Results for crystals that contain zinc: Debye temperature and effective hole mass

For this sheet I ran PBEsol calculations in ABINIT 10.8.3 on 14 crystals that contain zinc. The table gives the resulting Debye temperature and effective hole mass. These results say nothing about whether each crystal can be made. A few exist only on paper.

<table>
<tr><th>crystal</th><th>structure</th><th>elastic Debye temperature (K)</th><th>hole mass (mₑ)</th></tr>
<tr><td>Zn3CdSeS3</td><td>P3m1</td><td>293.0</td><td>0.33</td></tr>
<tr><td>Zn2HgSe2S</td><td>I-4m2</td><td>228.6</td><td>0.12</td></tr>
<tr><td>MgZn2TeS2</td><td>P3m1</td><td>282.4</td><td>0.26</td></tr>
<tr><td>MgZn2Se2S</td><td>I-4m2</td><td>278.1</td><td>0.35</td></tr>
<tr><td>ZnS</td><td>zinc blende</td><td>358.6</td><td>0.36</td></tr>
<tr><td>Zn3HgSe2S2</td><td>P3m1</td><td>249.3</td><td>0.24</td></tr>
<tr><td>Zn3CdSe2S2</td><td>P3m1</td><td>271.1</td><td>0.29</td></tr>
<tr><td>Zn2BeS3</td><td>R3m</td><td>419.9</td><td>0.50</td></tr>
<tr><td>ZnTe</td><td>zinc blende</td><td>222.0</td><td>0.18</td></tr>
<tr><td>Zn2HgTe3</td><td>I-4m2</td><td>186.4</td><td>0.09</td></tr>
<tr><td>ZnO</td><td>wurtzite</td><td>393.7</td><td>0.39</td></tr>
<tr><td>ZnBeTeSe</td><td>P3m1</td><td>296.6</td><td>0.32</td></tr>
<tr><td>Zn2CdSe2S</td><td>I-4m2</td><td>253.2</td><td>0.23</td></tr>
<tr><td>Zn3HgSeS3</td><td>P3m1</td><td>265.1</td><td>0.30</td></tr>
</table>

Crystals with a larger effective hole mass mostly have a higher Debye temperature as well. Not every pair follows this. For MgZn2Se2S the effective hole mass is 0.35 mₑ and for ZnBeTeSe it is 0.32 mₑ, so MgZn2Se2S has the larger effective hole mass, yet the Debye temperature of MgZn2Se2S, 278.1 K, is lower than that of ZnBeTeSe, 296.6 K.